# Exercise: volume per atom and density of crystals that contain selenium

Below are 9 crystals that contain selenium. Their volume per atom and density were computed at the PET-OMat-S+D3(BJ) level with UPET 0.3.1.

| crystal | volume per atom (Å³) | density (g/cm³) |
|---|---|---|
| LiScSe2 (R3m) | 25.3 | 3.44 |
| Cu2SeSO8 (Amm2) | 11.6 | 4.35 |
| Mg3Zn3Hg2Se4S4 (P1) | 23.6 | 4.89 |
| Zn8Te7Se (Pmm2) | 27.5 | 5.65 |
| Sb2Se3 (Pnma) | 26.4 | 6.04 |
| In2Bi2Te3Se3 (Cm) | 29.8 | 7.07 |
| Bi6Te3Se2S4 (Cm) | 28.8 | 7.40 |
| HfSe2 (CdI2 type) | 24.3 | 7.67 |
| W2Se3S (P3m1) | 19.3 | 9.11 |

Plotting the volume per atom against the density would give a scattered picture. In this table the two show no clear connection. Recall how density is computed. It is the mean atomic mass divided by the volume per atom. If the mass is in u and the volume in Å³, the factor 1.6605 gives g/cm³. For W2Se3S the density is 9.11 g/cm³, the highest value in the table. For LiScSe2 it is 3.44 g/cm³, the lowest value.